Worked example: electronic permittivity and lattice parameter c of crystals of space group Pm that contain bromine

For this exercise, 12 crystals of space group Pm that contain bromine were calculated with PBEsol in VASP 6.6.1, and the table gives their electronic permittivity and lattice parameter c. The mean atomic mass is taken from the formula, not computed in the calculations.

```
crystal,mean atomic mass (u),electronic relative permittivity,c (Å)
Li4H8BrCl3O4,14,2.83,5.430
Li4H8Br3ClO4,19,2.99,5.578
Ca2BrCl3,44,3.00,6.531
Ca2Br3Cl,59,3.21,6.747
Sr3CaBr2N2,61,5.13,7.523
La2BrCl5,67,4.05,7.528
LaScBr4Cl2,72,4.29,8.445
LaBrCl2,72,4.18,7.585
BaSr3Br2N2,74,5.29,7.780
LaBr2Cl,84,4.42,7.794
CsRbGe2Br6,84,3.62,7.977
La2Br5Cl,89,4.53,7.822
```

Of the crystals in the table, BaSr3Br2N2 has the highest electronic permittivity, 5.29, and Li4H8BrCl3O4 the lowest, 2.83. If we order the crystals by mean atomic mass, the electronic permittivity mostly increases along the list as well. Check CsRbGe2Br6 and Sr3CaBr2N2 for yourself. CsRbGe2Br6 has the higher mean atomic mass (84 u, against 61 u for Sr3CaBr2N2), yet its electronic permittivity (3.62) is lower than that of Sr3CaBr2N2 (5.13). Averaged over the 9 crystals that contain chlorine, the electronic permittivity is 3.72, against 4.68 for the remaining crystals.